For 10 crystals of four elements, the densities of states near the Fermi level were computed with PBE, using SIESTA. The results are given in the table. We took the structures as relaxed with PBEsol and did not relax them again. The mean atomic mass is included for reference. It is fixed by the formula, not computed.

\begin{tabular}{lrrr}
\hline
crystal & structure & DOS within 0.2 eV of the Fermi level (states/eV per atom) & mean atomic mass (u) \\
\hline
Ba2TaBiO6 & P4/mmm & 0.1 & 76 \\
Ba2TiNbO6 & P4/mmm & 0.2 & 51 \\
Ti2RuBiO6 & R3 & 0.3 & 50 \\
ZrHf2TiN4 & P2/m & 0.4 & 69 \\
TiVMoC2 & R3m & 0.4 & 44 \\
ScPb2PTe6 & Fm-3m & 0.4 & 126 \\
ZrTa2CrW2 & C2/m & 0.5 & 145 \\
FeAgPd2O4 & C2/m & 0.6 & 55 \\
KLaRu2O6 & P4/mmm & 0.7 & 48 \\
Zr2Ti2CoPt & C2/m & 0.9 & 89 \\
\hline
\end{tabular}

The density of states near the Fermi level and the mean atomic mass do not appear to be related in any clear way for these crystals. Of all the crystals listed, Zr2Ti2CoPt has the highest density of states near the Fermi level, at 0.9 states/eV per atom. The lowest value belongs to Ba2TaBiO6, at 0.1 states/eV per atom.